# Maximum zone-centre phonon frequency without LO shift, formation energy, lattice parameter a and minimum optical phonon frequency of crystals with the half-Heusler structure

This table gives 9 crystals with the half-Heusler structure and their maximum zone-centre phonon frequency without LO shift, formation energy, lattice parameter a and minimum optical phonon frequency. All values come from MACE-MPA-0 calculations run in MACE.

| crystal | max. phonon at Γ, no LO shift (cm⁻¹) | formation energy (eV/atom) | a (Å) | min. optical phonon at Γ (cm⁻¹) |
|---|---|---|---|---|
| RuWSi | 266 | -0.1214 | 5.8531 | 204.66 |
| NaZnN | 368 | 0.2531 | 5.3669 | 175.80 |
| HfPtSi | 274 | -1.0160 | 6.0876 | 174.09 |
| TiIrAs | 227 | -0.7317 | 5.9643 | 170.99 |
| AlGaAu | 216 | -0.3229 | 6.1129 | 148.94 |
| GaCuPt | 209 | -0.1588 | 5.7787 | 105.03 |
| RbNaSe | 114 | -0.9807 | 7.6137 | 95.50 |
| LaPdSn | 111 | -0.8488 | 6.9241 | -42.45 |
| CeSO | 288 | -2.2264 | 6.0868 | -86.97 |

- Of the crystals in the table, NaZnN has the highest formation energy, at 0.2531 eV/atom. CeSO has the lowest, at -2.2264 eV/atom.
- Most crystals with a larger lattice parameter a show a lower formation energy.
- The tendency does not hold for LaPdSn and CeSO. The lattice parameter a of LaPdSn is larger: 6.9241 Å against 6.0868 Å. But its formation energy is higher: -0.8488 eV/atom against -2.2264 eV/atom.
- The lattice parameter a of HfPtSi and CeSO is nearly the same (6.0876 Å and 6.0868 Å). Their formation energy values, -1.0160 eV/atom and -2.2264 eV/atom, are clearly apart.

In the table, a negative phonon frequency stands for an imaginary frequency. An imaginary frequency means that the structure is not stable in this form.